Electron affinity, surface energy and minimum direct gap of films that contain antimony

The table lists the electron affinity, surface energy and minimum direct gap of 8 films that contain antimony, calculated with PBEsol in Quantum ESPRESSO.

```
crystal              crystal structure   film  electron affinity (eV)  surface energy (J/m²)  minimum direct gap (eV)
In5SbP4(11-20)                     R3m  4.2 Å                   3.662                  0.475                    1.764
Al5SbAs2P2(010)                   Imm2  4.0 Å                   3.722                  0.670                    1.210
In5Sb2As3(100)                   I-4m2  4.4 Å                   3.833                  0.418                    0.911
BaCd2Sb2(10-11)                  P-3m1  7.3 Å                   3.169                  0.319                    0.851
Bi3SbTe5Se(010)                     Cm  6.5 Å                   4.165                  0.417                    0.803
Al2B2SbAs3(010)                     Cm  9.3 Å                   4.460                  0.649                    0.610
Ga2In3Sb2As3(11-20)                R3m  6.5 Å                   4.601                  0.514                    0.470
GaInSbN(11-20)                    P3m1  7.7 Å                   4.365                  0.215                    0.335
```

The data show a tendency for the electron affinity to be smaller in crystals whose minimum direct gap is larger. Al5SbAs2P2(010) and BaCd2Sb2(10-11) run counter to this trend. The minimum direct gap is 1.210 eV for Al5SbAs2P2(010) and 0.851 eV for BaCd2Sb2(10-11), whereas the electron affinity is 3.722 eV and 3.169 eV, so that the electron affinity of Al5SbAs2P2(010) is larger despite its larger minimum direct gap. Ga2In3Sb2As3(11-20) has the largest electron affinity in the table (4.601 eV), and BaCd2Sb2(10-11) the smallest electron affinity (3.169 eV).